## Mean nearest-neighbour distance and minimum direct gap across a set of sheets that contain selenium

The entries of the following table give the mean nearest-neighbour distance and minimum direct gap of 15 sheets that contain selenium, as computed with r2SCAN+D3(BJ) in VASP 6.6.1.

```
crystal,form,mean nearest-neighbour distance (Å),minimum direct gap (eV)
BiSbSe3,"turned 180°, Se over Sb",2.8544,0.691
Sb2TeSeS,single layer,2.8526,1.174
HfTeSe,"parallel, Se over Se",2.7361,0.962
In4TeSe2S,2 layers,2.6285,1.442
SnSeS,"turned 180°, Se over S",2.6257,1.417
ZrHfSe2S2,single layer,2.5842,1.090
HfSeS,5 layers,2.5766,0.977
GaIn5Se4S2,single layer,2.5508,2.085
Hf3SeS5,single layer,2.5498,2.107
GeSnSe3S,2 layers,2.5412,0.618
TiSn2Se3S3,3 layers,2.5269,0.645
ZrPtSe2S2,4 layers,2.4770,0.501
Pt4Se7S,2 layers,2.4707,0.896
W3MoSeS7,2 layers,2.4129,1.583
TeSeO6,single layer,1.8338,3.427
```

At 2.8544 Å, the mean nearest-neighbour distance of BiSbSe3 is largest among these crystals, and at 1.8338 Å, that of TeSeO6 is smallest. Comparing the minimum direct gap with the mean nearest-neighbour distance across the table reveals no clear trend.